The table below lists 11 point defects in crystals that contain silicon with their change in volume per atom, distance to the site's neighbours and gap between filled and empty levels. All of these values come from r2SCAN+rVV10 calculations run in the unnamed plane-wave code.

```
crystal,crystal structure,defect,change in volume (%),mean distance to neighbours (Å),gap between filled and empty levels (eV)
SiC2N4,Pn-3m,"Ge-doped, cell of 56 atoms",-5.6,1.6214,2.99
RuSi,P2_13,6.25% Fe,-1.0,2.6429,0.24
Si2Ge,P3m1,"P-doped, cell of 54 atoms",-0.5,2.3576,0.00
Si9Sn,R3m,"Sb-doped, cell of 40 atoms",-0.4,2.5552,0.00
SiGe,zinc blende,"Cu-doped, cell of 54 atoms",-0.2,2.3509,0.00
Y2Si2O7,P2_1/m,"Fe-doped, cell of 44 atoms",0.3,1.7700,1.24
Si5Sn,P3m1,"As-doped, cell of 24 atoms",0.4,2.5364,0.00
SiSn6O8,F-43m,"Pb-doped, cell of 30 atoms",0.5,2.2255,1.45
ZrSiO4,I4_1/amd,"Cr-doped, cell of 48 atoms",1.0,1.7383,1.82
Ag2HgSiSe2S2,C2,"Cl-doped, cell of 32 atoms",2.9,2.1163,0.00
Si2N2O,Cmc2_1,25% Ru,6.6,1.9250,1.05
```

If you sort by gap between filled and empty levels, the distance to the site's neighbours tends to drop as you go along. It is a tendency, not a strict rule. One pair that breaks the pattern is RuSi with 6.25% Fe and P-doped Si2Ge. The gap between filled and empty levels of RuSi with 6.25% Fe is 0.24 eV and that of P-doped Si2Ge is 0.00 eV, yet the distance to the site's neighbours of RuSi with 6.25% Fe, 2.6429 Å, is larger than the 2.3576 Å of P-doped Si2Ge. The same thing happens with Pb-doped SiSn6O8 and Si2N2O with 25% Ru. Pb-doped SiSn6O8 has a larger gap between filled and empty levels than Si2N2O with 25% Ru (1.45 eV versus 1.05 eV), and still its distance to the site's neighbours is larger, 2.2255 Å compared with 1.9250 Å. Group the crystals into those that contain oxygen, 4 of them, and the others. The mean gap between filled and empty levels is 1.39 eV for the first group and 0.46 eV for the second.